Listed below are 14 crystals of space group P3m1. For each, the band gap, density and lattice parameter a were obtained by calculation with PBE+D3 in Quantum ESPRESSO.

```
crystal    band gap (eV)  density (g/cm³)  a (Å)
MgZnO2               1.8             4.19   3.28
GaAlP2               1.5             3.21   3.86
LiSbO2               1.4             4.39   3.86
ZnCd2S3              1.2             4.60   4.02
AlGaInP3             1.1             3.79   3.97
MgZnCdTe3            1.1             5.04   4.48
Zn5CdTe6             0.9             5.65   4.35
Zn5CdSe6             0.9             5.37   4.03
GaAlAs2              0.7             4.42   4.02
Al2SbAs              0.3             3.96   4.19
Zn2AsI               0.3             5.02   4.18
GaAlSb2              0.1             4.79   4.36
AlGaInSb3            0.0             5.08   4.46
Zn2SbI               0.0             5.02   4.44
```

- Crystals with a larger band gap tend to have a smaller lattice parameter a.
- An exception is MgZnCdTe3 compared with Al2SbAs. Although MgZnCdTe3 has the larger band gap, 1.1 eV against 0.3 eV, its lattice parameter a of 4.48 Å is larger than the 4.19 Å of Al2SbAs.
- Of all crystals listed, MgZnCdTe3 has the largest lattice parameter a (4.48 Å) and MgZnO2 the smallest (3.28 Å).
- Along GaAlP2 3.86 Å, GaAlAs2 4.02 Å, GaAlSb2 4.36 Å, where only one element changes by descending one group of the periodic table, the lattice parameter a increases at every step.